# Volume per atom and lattice thermal conductivity at 300 K for a set of crystals of three elements

For this report I calculated the volume per atom and lattice thermal conductivity at 300 K of 6 crystals of three elements, using rVV10 in the unnamed plane-wave code, and the results are gathered in the table below. The mean atomic mass in the table is not a calculated result, as it follows directly from the chemical formula.

| crystal | structure | volume per atom (Å³) | lattice thermal conductivity at 300 K (W/(m K)) | mean atomic mass (u) |
|---|---|---|---|---|
| SbTeI | P3m1 | 37.3 | 2.02 | 125.42 |
| BiTeI | P3m1 | 39.1 | 2.05 | 154.49 |
| PTeI | P3m1 | 30.6 | 2.22 | 95.16 |
| AsTeI | P3m1 | 32.9 | 2.80 | 109.81 |
| MoSeS | P-3m1 | 19.9 | 34.55 | 68.99 |
| MoSeS | P-6m2 | 19.9 | 36.25 | 68.99 |

Looking at the lattice thermal conductivity at 300 K, the two ends of the range are MoSeS (P-6m2) at 36.25 W/(m K) and SbTeI at 2.02 W/(m K). In most cases a higher lattice thermal conductivity at 300 K goes with a smaller volume per atom.

BiTeI and SbTeI are a case where the tendency fails, since BiTeI has the higher lattice thermal conductivity at 300 K (2.05 W/(m K) compared with 2.02 W/(m K)) but a volume per atom that is larger (39.1 Å³ compared with 37.3 Å³). In the series PTeI 2.22 W/(m K), AsTeI 2.80 W/(m K), SbTeI 2.02 W/(m K), BiTeI 2.05 W/(m K), only one element changes, moving down its group, but the lattice thermal conductivity at 300 K does not rise or fall consistently.